Computed mean nearest-neighbour distance and longitudinal speed of sound for crystals of space group Pm-3m

We calculated the mean nearest-neighbour distance and longitudinal speed of sound of 8 crystals of space group Pm-3m with vdW-DF-cx in SIESTA 5.4.2 and list the results below.

| crystal | mean nearest-neighbour distance (Å) | longitudinal speed of sound (km/s) |
|---|---|---|
| Sr3PbO | 2.777 | 4.1 |
| Na4BrF3 | 2.610 | 4.6 |
| Ca3PbO | 2.607 | 4.9 |
| Li4H3I | 2.544 | 4.9 |
| S | 2.574 | 6.1 |
| Li4HI3 | 2.906 | 3.6 |
| Ba3PbO | 2.945 | 3.5 |
| Na4Br3F | 2.904 | 3.8 |

The mean nearest-neighbour distance broadly decreases as the longitudinal speed of sound increases across the table. Compared with Li4H3I, S has a higher longitudinal speed of sound (6.1 km/s against 4.9 km/s) but a larger mean nearest-neighbour distance (2.574 Å against 2.544 Å), contrary to the trend.